The table below lists the density of states near the Fermi level and maximum shift of a host atom of 11 oxygen interstitials, all calculated with PBEsol in GPAW.

```
crystal  crystal structure                                                                     defect  DOS within 0.4 eV of the Fermi level (states/eV per atom)  max. shift of a host atom (Å)
CuO               P4_2/mmc                                           O interstitial, cell of 33 atoms                                                        0.5                           0.68
MoN                 P6_3mc                                           O interstitial, cell of 33 atoms                                                        0.4                           0.33
Al6Fe                 Cmcm                                           O interstitial, cell of 29 atoms                                                        0.4                           0.44
Al5Cu                P-3m1                                           O interstitial, cell of 25 atoms                                                        0.3                           0.18
Rh3Si2               P-3m1                                           O interstitial, cell of 31 atoms                                                        0.3                           0.23
ZrTaB4              P6/mmm                                           O interstitial, cell of 25 atoms                                                        0.2                           0.22
WSi2                I4/mmm                                           O interstitial, cell of 28 atoms                                                        0.2                           0.25
NaAlSi              P4/nmm                                           O interstitial, cell of 25 atoms                                                        0.2                           0.33
Si2Ge3C               P3m1                                           O interstitial, cell of 25 atoms                                                        0.1                           0.42
Ge2PbC3               P3m1                                           O interstitial, cell of 25 atoms                                                        0.1                           0.40
Ge                I4_1/amd  O interstitial, +0.5% biaxial strain in the (001) plane, cell of 33 atoms                                                        0.0                           0.43
```

The maximum shift of a host atom is largest for the O interstitial in CuO (0.68 Å) and smallest for the O interstitial in Al5Cu (0.18 Å). In this table the maximum shift of a host atom and the density of states near the Fermi level show no clear relation to each other.